The following table contains calculated minimum direct gap and volume per atom for 9 crystals of three elements. All calculations used PBE and were run in Quantum ESPRESSO.

```
crystal                    minimum direct gap (eV)  volume per atom (Å³)
Al5Ga3N8 (P-4)                                2.98                11.084
LiCoF4 (P2_1/c)                               0.36                11.255
CaTiO3 (cubic perovskite)                     2.35                11.703
SrMgO4 (I422)                                 2.69                11.885
GeCO4 (Cc)                                    3.61                12.728
Li2ClF (P4/mmm)                               6.62                13.249
CuBS2 (R3m)                                   0.24                14.826
AlBAs2 (R3m)                                  0.46                18.706
BaPt2S3 (P4_12_12)                            1.24                24.364
```

The minimum direct gap ranges from 0.24 eV for CuBS2 to 6.62 eV for Li2ClF. No clear relation between the volume per atom and the minimum direct gap is apparent in this table. A similar volume per atom does not imply a similar minimum direct gap: Al5Ga3N8 and LiCoF4 have a volume per atom of 11.084 Å³ and 11.255 Å³ respectively, whereas their minimum direct gaps are 2.98 eV and 0.36 eV.

With PBE, volumes typically come out slightly larger than in experiment, and densities therefore slightly smaller.